Crystals of three elements, with effective hole mass and transverse speed of sound

Below are 10 crystals of three elements, each with its effective hole mass and transverse speed of sound as calculated with vdW-DF-cx in SIESTA.

```
crystal      structure  hole mass (mₑ)  transverse speed of sound (km/s)
Cs3RbCl4         Im-3m           1.259                             1.830
K5ICl4            R-3m           1.232                             1.982
Zn4TeSe3         P-43m           0.210                             2.081
Li4HI3           Pm-3m           1.323                             2.174
LiNbCl6            R-3           1.294                             2.252
SrMgGe    half-Heusler           1.837                             2.256
Mg3Te2Se          Immm           0.526                             2.852
HfNiSi    half-Heusler           0.724                             3.159
Sc2AlN3          I-4m2           4.553                             3.955
GaAlN2            P3m1           0.626                             4.867
```

The effective hole mass and the transverse speed of sound vary here without any clear connection. Mean transverse speed of sound: 2.021 km/s for the 3 crystals that contain chlorine, 3.049 km/s for all others. The transverse speed of sound ranges from 1.830 km/s for Cs3RbCl4 up to 4.867 km/s for GaAlN2.